The following table gives the bulk modulus, density and Young's modulus of 17 crystals that contain aluminium. Every value in it was calculated with SevenNet-l3i5 in SevenNet.

```
crystal,bulk modulus (GPa),density (g/cm³),Young's modulus (GPa)
Na6ZnAl2 (C2/m),17.9,1.713,18
Mg3Al2S6 (R3),38.0,2.039,48
Al10Ga2C3 (C2),52.8,2.533,45
Al4GaSb3P2 (R3m),55.1,3.878,66
Al4As3P (Amm2),71.7,3.322,85
Al6AsP5 (P31m),82.8,2.552,102
AlGaAu (half-Heusler),83.6,8.463,28
AlP (wurtzite),85.3,2.307,106
Li2Al3CuO6 (C2/m),87.5,3.827,119
AlAgSb4O12 (P2/m),125.4,6.078,121
VAlCd4O8 (P2/m),132.2,6.466,112
ScZr3HfAlN2 (P3m1),133.2,6.737,132
Ti4Cr2AlSn (R-3m),154.4,5.778,66
Zn3AlGaO6 (Pm),161.1,5.226,132
MgAlGaO4 (Imma),171.0,4.273,211
MnAl5Co2NiPt (Pm),180.7,7.410,147
SrZrAl2O6 (P4/mmm),188.2,5.290,282
```

Where the bulk modulus is higher, the density is mostly higher as well. I would point to MgAlGaO4 and AlGaAu as a case that goes against this. Although MgAlGaO4 has the higher bulk modulus (171.0 GPa, compared with 83.6 GPa), its density (4.273 g/cm³) is lower than that of AlGaAu (8.463 g/cm³). The bulk modulus hardly separates Al6AsP5 from AlGaAu, at 82.8 GPa and 83.6 GPa, while the density does, at 2.552 g/cm³ and 8.463 g/cm³.